### Screening of sheets that contain selenium: effective hole mass, minimum direct gap, effective electron mass and mean nearest-neighbour distance

The table below lists the effective hole mass, minimum direct gap, effective electron mass and mean nearest-neighbour distance of 10 sheets that contain selenium, calculated with PBE in GPAW.

```
crystal      hole mass (mₑ)  minimum direct gap (eV)  electron mass (mₑ)  mean nearest-neighbour distance (Å)
W2Se3O                2.651                    1.851                 0.8                                2.305
Hf2TiSeS5             0.218                    0.448                 0.6                                2.504
GeSn2Se3S3            0.354                    1.085                 0.3                                2.544
Ge5Sn3Se5S3           0.357                    1.171                 0.3                                2.559
YInSe2Cl2             0.936                    2.456                 0.5                                2.591
ZrSn2Se3S3            0.222                    0.907                 0.4                                2.603
HfSn2Se3S3            0.228                    0.926                 0.4                                2.604
SnSe2                 0.365                    1.117                 0.3                                2.741
GePb3TeSe2S           0.265                    1.125                 0.1                                2.749
InSbSe3               0.389                    1.237                 0.1                                2.788
```

A positive relation between minimum direct gap and effective hole mass is apparent. Crystals whose minimum direct gap is larger generally have a larger effective hole mass, though not in every case. An exception is Ge5Sn3Se5S3. Its minimum direct gap (1.171 eV) is larger than that of SnSe2 (1.117 eV), yet its effective hole mass, 0.357 mₑ, is smaller than the 0.365 mₑ of SnSe2. Crystals that contain sulfur, 6 in number, show a mean minimum direct gap of 0.944 eV, while the others show 1.665 eV. Among the crystals in the table, YInSe2Cl2 has the largest minimum direct gap, at 2.456 eV, and Hf2TiSeS5 has the smallest minimum direct gap, at 0.448 eV.